Results for crystals of space group Cm: formation energy, density and mean nearest-neighbour distance

This page collects calculated formation energy, density and mean nearest-neighbour distance for 16 crystals of space group Cm. The calculations used PBEsol as implemented in the unnamed plane-wave code. Only the mean atomic mass is not a calculated value. It is derived from the formula.

```
crystal        mean atomic mass (u)  formation energy (eV/atom)  density (g/cm³)  mean nearest-neighbour distance (Å)
Ta3W3C5                         105                       −0.31             15.4                                 2.14
Hf7TaC5                         115                       −0.81             13.0                                 2.22
ZrHf5CN5                         89                       −1.77             12.7                                 2.24
TaW3Si4Ge4                       95                       −0.27             10.9                                 2.63
Zr3W3C5                          80                       −0.53             10.9                                 2.12
LuZr                            133                        0.03              9.0                                 3.15
AlIn2BN4                         40                       −0.31              5.9                                 1.79
ZnGaCuSe3                        73                       −0.51              5.5                                 2.39
HfTi2VSi8                        46                       −0.58              5.4                                 2.49
AlGa3In2SbAs5                    80                       −0.21              5.2                                 2.51
CuAgSi4Sb6                       85                        0.19              5.2                                 2.55
Ba2MgInSiGe                      86                       −0.42              4.8                                 2.94
Ga4SbP3                          62                       −0.29              4.7                                 2.38
AlGa2In3P6                       58                       −0.31              4.2                                 2.41
Si5SnC2                          35                        0.19              3.9                                 2.04
CaMg3Se4                         54                       −1.33              3.2                                 2.59
```

Across the table the density ranges from 3.2 g/cm³ for CaMg3Se4 to 15.4 g/cm³ for Ta3W3C5. The density mostly follows the mean atomic mass. A crystal whose mean atomic mass is higher usually also has a higher density. An exception appears with Ba2MgInSiGe, whose mean atomic mass of 86 u exceeds that of AlIn2BN4 (40 u). Its density, 4.8 g/cm³, is nevertheless lower than that of AlIn2BN4, 5.9 g/cm³. Although the atoms of Ba2MgInSiGe are heavier on average than those of AlIn2BN4, they take up more room: 29.93 Å³ against 11.43 Å³ per atom. Density is mean atomic mass over volume per atom, so the larger volume makes Ba2MgInSiGe the less dense crystal. Crystals that contain tantalum (3 of them) average 13.1 g/cm³ in density, compared with 6.2 g/cm³ for the remaining entries. These calculations say nothing about whether each crystal can be made. Some of them have never been more than hypothetical.